### Minimum direct gaps of crystals that contain germanium

Calculations with r2SCAN in VASP provide the minimum direct gaps of 7 crystals that contain germanium, which are given in the table below. Structural relaxation was carried out beforehand, with PBEsol. The column with the mean atomic mass requires no calculation, since it is determined by the formula alone.

| crystal | mean atomic mass (u) | minimum direct gap (eV) |
|---|---|---|
| Si3GeO8 (Immm) | 23.74 | 4.651 |
| In2Ge2O7 (Fd-3m) | 44.26 | 2.065 |
| Si3GeO8 (P3m1) | 23.74 | 5.448 |
| In4GeO8 (C2/m) | 50.76 | 1.906 |
| Si2Ge (Cm) | 42.93 | 1.239 |
| CdGeP2 (I-42d) | 61.75 | 1.295 |
| HfW2GeO10 (Pmm2) | 55.63 | 0.586 |

As the minimum direct gap increases, the mean atomic mass mostly decreases. Not every pair follows this pattern. For In4GeO8 the minimum direct gap is 1.906 eV and for Si2Ge it is 1.239 eV, so In4GeO8 has the larger minimum direct gap, yet the mean atomic mass of In4GeO8, 50.76 u, is higher than the 42.93 u of Si2Ge.

Averaged over the 3 crystals that contain silicon, the minimum direct gap is 3.779 eV. For the remaining crystals the mean is 1.463 eV. The minimum direct gap ranges from 0.586 eV for HfW2GeO10 to 5.448 eV for Si3GeO8 (P3m1).